All of the numbers in the following table come from calculations with PBE0@PBE, run in GPAW. They give the gap between filled and empty levels and maximum atomic spin moment of 6 carbon-doped crystals. The geometry of each crystal was taken from a previous relaxation, which used PBE as its method.

```
crystal,crystal structure,defect,gap between filled and empty levels (eV),max. spin moment of an atom (μB)
AlB2N3,Imm2,"C-doped, cell of 30 atoms",2.5,0.204
Si3N4,P6_3/m,"C-doped, cell of 28 atoms",2.4,0.228
Si3Ge3N8,Pm,"C-doped, cell of 28 atoms",2.6,0.234
Ge3N4,I-43d,"C-doped, cell of 28 atoms",2.9,0.237
Si5GeN8,Cc,"C-doped, cell of 28 atoms",2.8,0.238
SiGe5N8,Pm,"C-doped, cell of 28 atoms",2.8,0.247
```

There is a clear trend between the maximum atomic spin moment and the gap between filled and empty levels. On the whole, the crystals with a larger maximum atomic spin moment also show a larger gap between filled and empty levels. Not every pair follows the trend, however. C-doped SiGe5N8 has a larger maximum atomic spin moment than C-doped Ge3N4, with 0.247 μB compared with 0.237 μB, but its gap between filled and empty levels of 2.8 eV is smaller than the 2.9 eV of C-doped Ge3N4.